Density of states near the Fermi level, lattice parameter a and density for a set of crystals of space group Pmm2 that contain ruthenium

This table gives density of states near the Fermi level, lattice parameter a and density for 9 crystals of space group Pmm2 that contain ruthenium. None of these values are measured. They come from LDA calculations carried out in SIESTA 5.4.2. The mean atomic mass in the table is not a result of the calculations. It follows directly from the formula.

| crystal | mean atomic mass (u) | DOS within 0.2 eV of the Fermi level (states/eV per atom) | a (Å) | density (g/cm³) |
|---|---|---|---|---|
| Ru5Re3 | 133 | 0.737 | 2.71 | 16.205 |
| Ba2TiRuO6 | 52 | 0.384 | 3.93 | 7.046 |
| NiRu3 | 90 | 0.976 | 2.66 | 12.027 |
| CuRu3 | 92 | 1.161 | 2.67 | 11.945 |
| NiRu | 80 | 1.212 | 2.59 | 11.356 |
| RhRu3 | 102 | 0.852 | 2.68 | 12.802 |
| Ca2TiRuO6 | 33 | 0.331 | 3.81 | 4.840 |
| CoRu3 | 91 | 1.042 | 2.64 | 12.131 |
| IrRu3 | 124 | 0.772 | 2.69 | 15.465 |

The lattice parameter a and the density of states near the Fermi level tend to move in opposite directions here: a larger lattice parameter a usually comes with a lower density of states near the Fermi level. Ba2TiRuO6 and Ca2TiRuO6 go against this trend. Ba2TiRuO6 has the larger lattice parameter a of the two (3.93 Å against 3.81 Å), yet its density of states near the Fermi level (0.384 states/eV per atom) is higher than that of Ca2TiRuO6 (0.331 states/eV per atom). Of all the crystals listed, Ba2TiRuO6 has the largest lattice parameter a, at 3.93 Å. The smallest value belongs to NiRu, at 2.59 Å.